**Calculated band gap and volume per atom, crystals of space group I-4m2 that contain arsenic**

This entry records the band gap and volume per atom of 8 crystals of space group I-4m2 that contain arsenic. The values came from PBE calculations run in VASP.

<table>
<tr><th>crystal</th><th>band gap (eV)</th><th>volume per atom (Å³)</th></tr>
<tr><td>Ga3AsP2</td><td>1.1</td><td>21.80</td></tr>
<tr><td>Ga5As2P3</td><td>0.9</td><td>22.02</td></tr>
<tr><td>Al3In2As5</td><td>0.7</td><td>25.73</td></tr>
<tr><td>AlGa2As3</td><td>0.6</td><td>23.69</td></tr>
<tr><td>AlB2As3</td><td>0.6</td><td>16.93</td></tr>
<tr><td>AlIn2As3</td><td>0.1</td><td>27.37</td></tr>
<tr><td>Ga3In2As5</td><td>0.0</td><td>25.99</td></tr>
<tr><td>Ga5Sb2As3</td><td>0.0</td><td>26.14</td></tr>
</table>

The table showed a tendency for the band gap to be smaller in crystals whose volume per atom was larger. Against this tendency, the band gap of Ga5As2P3 (0.9 eV) was larger than that of AlB2As3 (0.6 eV), even though Ga5As2P3 had the larger volume per atom (22.02 Å³ against 16.93 Å³). The volume per atom of Al3In2As5 (25.73 Å³) was close to that of Ga3In2As5 (25.99 Å³). Their band gap still differed clearly, at 0.7 eV against 0.0 eV. The mean band gap was 0.3 eV among the 3 crystals that contain indium and 0.6 eV among the rest.